# Calculated minimum direct gaps across crystals that contain indium

Calculations with PBEsol+D3 in SIESTA supplied the minimum direct gaps shown here for 9 crystals that contain indium. Relaxation of the structures had been done with PBEsol ahead of these runs. Unlike the other columns, the mean atomic mass comes directly from the formula, not from calculation.

| crystal | structure | minimum direct gap (eV) | mean atomic mass (u) |
|---|---|---|---|
| InAlN2 | P2/m | 2.0 | 42.5 |
| Ga5InN6 | R3 | 1.4 | 45.6 |
| Al2GaIn2As5 | R3m | 0.3 | 72.8 |
| InAgS2 | I-42d | 0.5 | 71.7 |
| InB3N4 | P-43m | 3.4 | 25.4 |
| AlIn2N3 | I-4m2 | 0.6 | 49.8 |
| In2CdSe4 | I-4 | 0.9 | 94.0 |
| Al3Ga2InN6 | P3m1 | 1.2 | 34.9 |
| LiInF4 | Pbcn | 4.0 | 33.0 |

Across the table, minimum direct gap mostly falls as mean atomic mass increases, so a higher mean atomic mass tends to mean a smaller minimum direct gap. For In2CdSe4 (mean atomic mass 94.0 u, minimum direct gap 0.9 eV) and InAgS2 (mean atomic mass 71.7 u, minimum direct gap 0.5 eV), the tendency fails: the higher mean atomic mass belongs to In2CdSe4, yet its minimum direct gap is larger. LiInF4 has the largest minimum direct gap in the table, at 4.0 eV, and Al2GaIn2As5 the smallest, at 0.3 eV.